The band gaps of crystals that contain oxygen

Listed below are 6 crystals that contain oxygen together with their band gaps, as calculated in VASP at the HSEsol level. We take the structures as relaxed with PBE, a separate method from the one behind the tabulated values. The mean atomic mass in the table is not a calculated result. It follows directly from the chemical formula.

| crystal | structure | mean atomic mass (u) | band gap (eV) |
|---|---|---|---|
| CdPdO2 | Pmna | 62.7 | 2.232 |
| MgTiO3 | R3c | 24.0 | 4.990 |
| ScPb2BiO6 | Fm-3m | 76.4 | 3.260 |
| ZrO2 | P4_2/nmc | 41.1 | 5.633 |
| Ba2HfTiO6 | P4/mmm | 59.7 | 3.646 |
| Na2HfWO6 | R-3 | 50.4 | 3.483 |

There is a tendency, rather than a strict rule, for a higher mean atomic mass to accompany a smaller band gap. Compare ScPb2BiO6 with CdPdO2. The mean atomic mass is 76.4 u for ScPb2BiO6 and 62.7 u for CdPdO2, so ScPb2BiO6 has the higher mean atomic mass, but its band gap is larger: 3.260 eV against 2.232 eV. The largest band gap in the table belongs to ZrO2, at 5.633 eV, and the smallest to CdPdO2, at 2.232 eV.